For 9 films that contain manganese, the work function, maximum atomic spin moment and density of states near the Fermi level were calculated with WC using SIESTA, and the results are given in the table. The geometries used here had been obtained beforehand by relaxation with PBE.

```
crystal          crystal structure                    film  work function (eV)  max. spin moment of an atom (μB)  DOS within 0.2 eV of the Fermi level (states/eV per atom)
Mn2Fe3B5(010)                    –  7 Å, Mn at the surface                4.47                              2.68                                                       0.71
MnFe2CoNi2(001)               P2/m                   6.1 Å                4.75                              3.27                                                       0.70
MnCoP(010)                    Pnma                   6.9 Å                4.30                              3.44                                                       0.67
MnNi2Sn(110)               Heusler                   8.6 Å                4.30                              4.11                                                       0.64
MnGeSn(100)                 P4/nmm                  10.8 Å                4.31                              3.15                                                       0.64
Mn2BiSb(11-20)               P-6m2                   8.4 Å                4.20                              3.99                                                       0.58
MnNiTe2(10-10)               P-3m1                  14.1 Å                4.69                              4.10                                                       0.54
MnAlNiPd(110)                 P4mm                   8.3 Å                4.52                              4.22                                                       0.45
VMnO4(100)                  Pmn2_1                   7.2 Å                5.52                              3.70                                                       0.19
```

In most cases, the maximum atomic spin moment is smaller where the density of states near the Fermi level is higher. Counter to the trend, MnNi2Sn(110) shows a maximum atomic spin moment of 4.11 μB, which is larger than the 3.70 μB found for VMnO4(100), even though MnNi2Sn(110) has the higher density of states near the Fermi level (0.64 states/eV per atom against 0.19 states/eV per atom).